The table lists the calculated band gap and effective hole mass of 6 crystals of four elements, obtained at the rev-vdW-DF2 level with CP2K. The column of mean atomic masses derived from the formulas, not from the calculations.

```
crystal             mean atomic mass (u)  band gap (eV)  hole mass (mₑ)
Al5GaAs3P3 (P3m1)                     44            1.2            0.26
ZrPt2SnS8 (P2)                        71            1.1            0.93
Ge3SnTeSe3 (Pm)                       88            0.6            0.37
BaCdTeO (Cmcm)                        98            0.8            0.33
W2Mo2Te5Se3 (P3m1)                   120            0.5            1.53
W2Mo2Te7Se (P3m1)                    128            0.5            1.23
```

Where the mean atomic mass was higher, the band gap was usually smaller. Not every pair followed this tendency. BaCdTeO had the higher mean atomic mass (98 u against 88 u for Ge3SnTeSe3), yet its band gap was larger: 0.8 eV against 0.6 eV. Among the 3 crystals that contain selenium, the band gap averaged 0.5 eV, against 1.0 eV among the rest.